**Crystals of three elements: density and volume per atom**

This table holds calculated density and volume per atom for 11 crystals of three elements. The calculations used PET-OMat-S and were run in UPET. Unlike the other columns, the mean atomic mass follows directly from the formula.

<table>
<tr><th>crystal</th><th>structure</th><th>density (g/cm³)</th><th>mean atomic mass (u)</th><th>volume per atom (Å³)</th></tr>
<tr><td>Si4Ge5Sn</td><td>I-4</td><td>4.24</td><td>59.42</td><td>23.3</td></tr>
<tr><td>CeAl2Ga2</td><td>I4/mmm</td><td>5.58</td><td>66.71</td><td>19.8</td></tr>
<tr><td>Al2SbP</td><td>P4/mmm</td><td>4.22</td><td>51.67</td><td>20.3</td></tr>
<tr><td>ScAuO2</td><td>R-3m</td><td>8.01</td><td>68.48</td><td>14.2</td></tr>
<tr><td>Ti3VO8</td><td>Immm</td><td>4.20</td><td>26.88</td><td>10.6</td></tr>
<tr><td>AlGa5N6</td><td>P3m1</td><td>5.50</td><td>38.30</td><td>11.6</td></tr>
<tr><td>CaMgH4</td><td>I4_1md</td><td>1.47</td><td>11.40</td><td>12.9</td></tr>
<tr><td>ScNbSn4</td><td>F222</td><td>7.57</td><td>102.12</td><td>22.4</td></tr>
<tr><td>Ba3SrBi2</td><td>Immm</td><td>5.60</td><td>152.93</td><td>45.3</td></tr>
<tr><td>Sr4Sb2O</td><td>I4/mmm</td><td>4.65</td><td>87.14</td><td>31.2</td></tr>
<tr><td>TiNbC2</td><td>R-3m</td><td>6.32</td><td>41.20</td><td>10.8</td></tr>
</table>

Crystals with a higher density mostly have a higher mean atomic mass as well. An exception: TiNbC2 has a higher density than Sr4Sb2O (6.32 g/cm³ against 4.65 g/cm³), yet its mean atomic mass of 41.20 u is lower than the 87.14 u of Sr4Sb2O. The volume per atom of Sr4Sb2O is 31.2 Å³, against 10.8 Å³ for TiNbC2. This explains why Sr4Sb2O is less dense despite its heavier atoms. Density is mean atomic mass over volume per atom.